### Data for crystals of three elements: densities of states near the Fermi level

This table holds calculated densities of states near the Fermi level for 11 crystals of three elements. I ran the calculations in VASP 6.6.1 at the LDA level. For the structures I relied on a prior relaxation with PBE. The mean atomic mass in the table is not a calculated result. It follows from the formula.

```
crystal   structure  DOS within 0.2 eV of the Fermi level (states/eV per atom)  mean atomic mass (u)
Nb2MnSi6       C222                                                      0.372                  45.5
Pt2IrTe6       C2/m                                                      0.235                 149.8
YAlGe          Cmcm                                                      0.278                  62.8
Zn5Te4Se       C2/m                                                      0.363                  91.6
TaNbSe3      P2_1/m                                                      0.451                 102.2
NbSi3C4        P3m1                                                      0.321                  28.2
V2CN           R-3m                                                      0.569                  32.0
Sc6BiSb       P-6m2                                                      1.438                  75.1
Si2GeSn        P3m1                                                      0.247                  61.9
MoSiC2         P3m1                                                      0.441                  37.0
ZrHfC2         R-3m                                                      0.152                  73.4
```

The density of states near the Fermi level of Sc6BiSb, 1.438 states/eV per atom, is the highest in the table, and that of ZrHfC2, 0.152 states/eV per atom, is the lowest. The density of states near the Fermi level and the mean atomic mass do not appear to be related in any clear way here.